Calculated minimum optical phonon frequency, electronic permittivity and lattice parameter c for crystals with the rutile structure

Below you'll find 9 crystals with the rutile structure with their minimum optical phonon frequency, electronic permittivity and lattice parameter c. These are calculated values. The method was r2SCAN, run in the unnamed plane-wave code. The mean atomic mass is not a result of the calculations. It follows from the formula.

| crystal | min. optical phonon at Γ (cm⁻¹) | electronic relative permittivity | mean atomic mass (u) | c (Å) |
|---|---|---|---|---|
| SiO2 | 232.41 | 3.258 | 20.0 | 2.67 |
| MgCl2 | 18.30 | 2.862 | 31.7 | 3.72 |
| MgF2 | 84.37 | 1.952 | 20.8 | 3.05 |
| CeO2 | 64.96 | 5.682 | 57.4 | 3.62 |
| MgH2 | 196.46 | 3.631 | 8.8 | 3.00 |
| SnO2 | 118.32 | 4.116 | 50.2 | 3.20 |
| GeO2 | 167.28 | 4.008 | 34.9 | 2.87 |
| ZnF2 | 57.88 | 2.417 | 34.5 | 3.13 |
| HfO2 | 96.45 | 4.368 | 70.2 | 3.22 |

Crystals with a higher electronic permittivity mostly have a higher mean atomic mass as well. It is a tendency, not a strict rule. Compare MgH2 with ZnF2. MgH2 has the higher electronic permittivity of the two, 3.631 against 2.417. Its mean atomic mass is still lower, 8.8 u against 34.5 u.